Mean nearest-neighbour distance and formation energy for a set of crystals that contain lanthanum

In this example we computed the mean nearest-neighbour distance and formation energy of 9 crystals that contain lanthanum. Every calculation used r2SCAN and was run in the unnamed plane-wave code.

| crystal | mean nearest-neighbour distance (Å) | formation energy (eV/atom) |
|---|---|---|
| KSrLaTeO6 (F-43m) | 2.1582 | -2.18 |
| LaRh3Si2 (P6/mmm) | 2.5725 | -1.08 |
| LaInO (P4/nmm) | 2.6361 | -2.28 |
| LaLuO3 (Pnma) | 2.2384 | -3.79 |
| LaZnPO (P4/nmm) | 2.4222 | -2.09 |
| SrLa4PbO8 (Amm2) | 2.4005 | -3.12 |
| LaVO4 (I4_1/a) | 1.8513 | -3.27 |
| LaSc7 (P-6m2) | 3.2829 | 0.04 |
| LaLuGa2O6 (R32) | 2.0299 | -2.90 |

The formation energy and the mean nearest-neighbour distance tended to move together. Crystals whose formation energy was higher mostly had a mean nearest-neighbour distance that was larger. The trend breaks for KSrLaTeO6 and SrLa4PbO8. Although the formation energy of KSrLaTeO6 is higher (-2.18 eV/atom, compared with -3.12 eV/atom for SrLa4PbO8), the mean nearest-neighbour distance of KSrLaTeO6 is smaller (2.1582 Å, compared with 2.4005 Å). A second case that broke the pattern involved LaZnPO and LaInO. For LaZnPO we obtained a formation energy of -2.09 eV/atom and a mean nearest-neighbour distance of 2.4222 Å, and for LaInO a formation energy of -2.28 eV/atom and a mean nearest-neighbour distance of 2.6361 Å. So LaZnPO had the higher formation energy, but its mean nearest-neighbour distance was smaller.